Each row is one of 18 point defects in crystals that contain nickel, with its calculated distance to the site's neighbours and density of states near the Fermi level. The method was PBEsol, and the program was VASP.

| crystal | crystal structure | defect | mean distance to neighbours (Å) | DOS within 0.4 eV of the Fermi level (states/eV per atom) |
|---|---|---|---|---|
| FeNi3 | P4/mmm | 12.5% Ga, +2.4% biaxial strain in the (001) plane | 2.512 | 0.866 |
| Al2CoNi | P2/m | Zn-doped, cell of 32 atoms | 2.618 | 0.724 |
| Fe2Co3Ni3 | P-4m2 | 16.7% Li | 2.473 | 0.916 |
| MnFeNi6 | Fm-3m | Ti-doped, cell of 32 atoms | 2.489 | 0.868 |
| Fe2Ni | CdI2 type | Pt-doped, cell of 27 atoms | 2.497 | 1.261 |
| KNi2Se2 | I4/mmm | Rb-doped, cell of 25 atoms | 3.624 | 1.052 |
| Fe3NiB4 | Pm | 25% C | 1.694 | 0.689 |
| NiO | rock salt | Sb-doped, cell of 32 atoms | 2.060 | 0.738 |
| ZrZnNi4 | F-43m | Sc-doped, cell of 24 atoms | 2.797 | 0.674 |
| Fe7CoNi6 | P4/mmm | 16.7% Cu | 2.524 | 0.960 |
| Mn2Ni5Pt | P4/mmm | 20% Cu | 2.513 | 0.913 |
| Al3NiRu2 | Cmmm | 25% Au, +0.75% biaxial strain in the (001) plane | 2.762 | 0.352 |
| MgNi | CsCl type | Au-doped, cell of 32 atoms | 2.686 | 0.493 |
| CoNi3Si2 | Pmc2_1 | As-doped, cell of 24 atoms | 2.421 | 0.493 |
| AlTlNi6N2 | P4/mmm | 16.7% Zn | 2.034 | 0.595 |
| In3Ni2 | P-3m1 | Cd-doped, cell of 30 atoms | 2.882 | 0.361 |
| Ni2Pd4Ge3 | Amm2 | 12.5% Li | 2.545 | 0.231 |
| Cd3Ni | Cu3Au type | 16.7% Au | 2.873 | 0.475 |

The distance to the site's neighbours ranges from 1.694 Å for Fe3NiB4 with 25% C to 3.624 Å for Rb-doped KNi2Se2. In this table the density of states near the Fermi level neither rises nor falls with the distance to the site's neighbours in any clear way. Mn2Ni5Pt with 20% Cu and Ni2Pd4Ge3 with 12.5% Li match in distance to the site's neighbours (2.513 Å, 2.545 Å) but not in density of states near the Fermi level (0.913 states/eV per atom, 0.231 states/eV per atom).